## Notes on maximum gap near the Fermi level and maximum atomic spin moment in point defects in crystals that contain germanium

For each of 11 point defects in crystals that contain germanium, the maximum gap near the Fermi level and maximum atomic spin moment were calculated with LDA, using VASP, and are entered in the table. Structures were relaxed beforehand with PBEsol.

```
crystal     crystal structure                                                                      defect  max. gap near the Fermi level (eV)  max. spin moment of an atom (μB)
Si5GeN8                    Pm                                                   S-doped, cell of 28 atoms                                 2.0                             0.083
HfGeO4                   Cmmm                                                Hf vacancy, cell of 23 atoms                                 2.4                             0.002
TiPtGe                  I-4m2  Ge interstitial, +0.8% biaxial strain in the (001) plane, cell of 25 atoms                                 0.4                             0.001
GeO2                   P3_221                                                Ge vacancy, cell of 26 atoms                                 1.7                             0.824
SiGeO4                   Cmmm                                25% N, +1% biaxial strain in the (001) plane                                 1.5                             0.519
Si2GeO6                    C2                                                  Ga-doped, cell of 36 atoms                                 4.3                             0.151
Si3Ge3N8                   P3                                   N vacancy (site 3 of 8), cell of 27 atoms                                 2.2                             0.099
Na3AlGeSe                Ima2                                  Na vacancy (6-fold site), cell of 23 atoms                                 0.4                             0.129
GeSnO4                 Pmn2_1                                                Sn vacancy, cell of 23 atoms                                 1.1                             0.545
ZrHfSiGeO8                I-4                                                  Nb-doped, cell of 48 atoms                                 3.2                             0.713
Ge3N4                   I-43d                                            F interstitial, cell of 29 atoms                                 1.6                             0.087
```

For the 5 entries that contain silicon, the mean maximum gap near the Fermi level comes to 2.6 eV, against 1.3 eV for the others. No clear trend links the maximum atomic spin moment to the maximum gap near the Fermi level here.